Films with (010) faces: mean nearest-neighbour distance, density of states near the Fermi level, surface energy and work function

The table holds calculated mean nearest-neighbour distance, density of states near the Fermi level, surface energy and work function for 8 films with (010) faces. The method was PBEsol, and the program was Quantum ESPRESSO.

| crystal | crystal structure | film | mean nearest-neighbour distance (Å) | DOS within 0.2 eV of the Fermi level (states/eV per atom) | surface energy (J/m²) | work function (eV) |
|---|---|---|---|---|---|---|
| LaAu(010) | Cmcm | 11.4 Å | 3.0862 | 1.02 | 0.8 | 2.8 |
| TiVS2(010) | Pmc2_1 | 11.6 Å | 2.3195 | 0.66 | 1.8 | 3.0 |
| YNi(010) | Pnma | 6.1 Å | 2.5765 | 0.67 | 1.4 | 3.5 |
| ZrTiC2(010) | Pmmn | 9.0 Å | 2.1801 | 0.16 | 1.7 | 4.2 |
| WMo(010) | Cmmm | 13.4 Å | 2.6713 | 0.69 | 3.3 | 4.8 |
| PdPtGe2(010) | Pmn2_1 | 5.7 Å | 2.4844 | 0.52 | 1.5 | 4.8 |
| Ni2Ge(010) | Pnma | 7.6 Å | 2.3522 | 0.63 | 1.8 | 4.9 |
| PdSe2(010) | Pa-3 | 6.3 Å | 2.4627 | 0.26 | 0.3 | 5.0 |

- There is a trend. A higher density of states near the Fermi level tends to go with a larger mean nearest-neighbour distance.
- Not every pair follows the trend. Take TiVS2(010) and PdPtGe2(010), with a density of states near the Fermi level of 0.66 states/eV per atom and 0.52 states/eV per atom. The mean nearest-neighbour distance values are 2.3195 Å and 2.4844 Å. So the mean nearest-neighbour distance of TiVS2(010) is smaller, against the trend.
- Of all the crystals, LaAu(010) has the largest mean nearest-neighbour distance. It is 3.0862 Å. At the other end stands ZrTiC2(010), with 2.1801 Å.